## Point defects in crystals that contain silicon, with calculated maximum gap near the Fermi level and distance to the site's neighbours

For 11 point defects in crystals that contain silicon, the maximum gap near the Fermi level and distance to the site's neighbours were calculated with r2SCAN, using the unnamed plane-wave code. The results are given in the following table.

| crystal | crystal structure | defect | max. gap near the Fermi level (eV) | mean distance to neighbours (Å) |
|---|---|---|---|---|
| Y2Si2O7 | C2/m | 12.5% Ga | 4.747 | 1.82 |
| SiSn6O8 | F-43m | Fe-doped, cell of 60 atoms | 1.300 | 1.89 |
| SiO2 | rutile | P-doped, +1% biaxial strain in the (001) plane, cell of 24 atoms | 1.812 | 2.04 |
| CdSiN2 | Pna2_1 | P-doped, cell of 32 atoms | 1.421 | 2.16 |
| ScInSi2O7 | C2 | Sn-doped, cell of 44 atoms | 2.530 | 2.25 |
| MgSiP2 | I-42d | S-doped, cell of 40 atoms | 1.616 | 2.32 |
| MgSiO3 | Cmcm | 25% Bi | 3.432 | 2.37 |
| CdSiAs2 | I-42d | 10% Ga | 0.889 | 2.54 |
| CdCu2SiTe4 | I-42m | Sb-doped, cell of 32 atoms | 0.578 | 2.60 |
| Mg2Si | antifluorite | Ag-doped, cell of 48 atoms | 0.473 | 2.77 |
| ZnAg2SiTe4 | I-4 | I-doped, cell of 40 atoms | 0.422 | 2.92 |

In general, the maximum gap near the Fermi level is smaller where the distance to the site's neighbours is larger. One departure from this concerns MgSiO3 with 25% Bi and Fe-doped SiSn6O8. Although the distance to the site's neighbours of MgSiO3 with 25% Bi is larger, at 2.37 Å against 1.89 Å, its maximum gap near the Fermi level is larger, at 3.432 eV against 1.300 eV. Of all entries, Y2Si2O7 with 12.5% Ga has the largest maximum gap near the Fermi level (4.747 eV) and I-doped ZnAg2SiTe4 the smallest (0.422 eV).